We calculate the mean nearest-neighbour distance and interlayer binding energy of 17 sheets that contain sulfur with PET-MAD-S 1.6+D3(BJ) in UPET and collect the values in the table below.

```
crystal                           form  mean nearest-neighbour distance (Å)  binding energy of the two layers (J/m²)
ZrS2                parallel, S over S                                 2.57                                     0.23
HfSeS              parallel, S over Se                                 2.58                                     0.23
SnSeS          turned 180°, Se over Sn                                 2.63                                     0.28
GaSbSe2S           parallel, Se over S                                 2.62                                     0.21
As2Te2S            parallel, Te over S                                 2.76                                     0.35
HfS2               parallel, S over Hf                                 2.54                                     0.30
ZrSeS             parallel, Se over Se                                 2.61                                     0.34
WS2                 parallel, S over W                                 2.41                                     0.48
BiSbS3           turned 180°, S over S                                 2.73                                     0.17
GaInS2    turned 180°, S over a hollow                                 2.43                                     0.29
GaS              turned 180°, S over S                                 2.33                                     0.17
Bi2Te2S           parallel, Te over Te                                 3.01                                     0.18
PtS2               parallel, S over Pt                                 2.39                                     0.46
GaInSeS            parallel, S over Se                                 2.49                                     0.17
In2SeS          turned 180°, Se over S                                 2.58                                     0.15
Bi2S3           turned 180°, S over Bi                                 2.77                                     0.32
MoS2         parallel, S over a hollow                                 2.40                                     0.44
```

Of all entries, WS2 reaches the highest interlayer binding energy (0.48 J/m²), while In2SeS stays at the lowest (0.15 J/m²). The table reveals no clear link between the interlayer binding energy and the mean nearest-neighbour distance. Of the crystals, 3 contain indium. Their mean interlayer binding energy is 0.20 J/m², compared with 0.30 J/m² for the rest.